**The ionisation energy, minimum direct gap, electron affinity and mean nearest-neighbour distance of selected single layers, as calculated**

What follows is a table of ionisation energy, minimum direct gap, electron affinity and mean nearest-neighbour distance for 10 single layers, computed with GPAW at the PBEsol level.

```
crystal,ionisation energy (eV),minimum direct gap (eV),electron affinity (eV),mean nearest-neighbour distance (Å)
MgZnCl4,7.85,4.678,3.23,2.4592
YBrO,7.21,4.671,2.53,2.5175
Zn3CdBr8,6.98,3.478,3.52,2.6237
Mg2PbBr6,6.74,3.662,3.46,2.7088
Mg2GeBr6,6.37,3.345,3.33,2.6831
WO2,6.34,1.954,4.90,2.0347
AgBr,6.34,1.751,4.58,2.7115
SrSbSe2Cl,5.39,0.392,5.10,2.7529
CuBr,5.22,1.646,3.65,2.4528
HfSe3,5.18,0.507,5.02,2.5451
```

The minimum direct gaps and ionisation energies in the table broadly rise together, so that a crystal with a larger minimum direct gap usually also has a higher ionisation energy. One departure from this trend is Mg2PbBr6: its minimum direct gap of 3.662 eV is larger than that of Zn3CdBr8 (3.478 eV), yet its ionisation energy, 6.74 eV, is lower than the 6.98 eV of Zn3CdBr8. For the 3 crystals that contain magnesium, the mean minimum direct gap comes to 3.895 eV, against 2.057 eV for the other entries. Of all entries, MgZnCl4 has the largest minimum direct gap, at 4.678 eV, while SrSbSe2Cl has the smallest minimum direct gap, at 0.392 eV.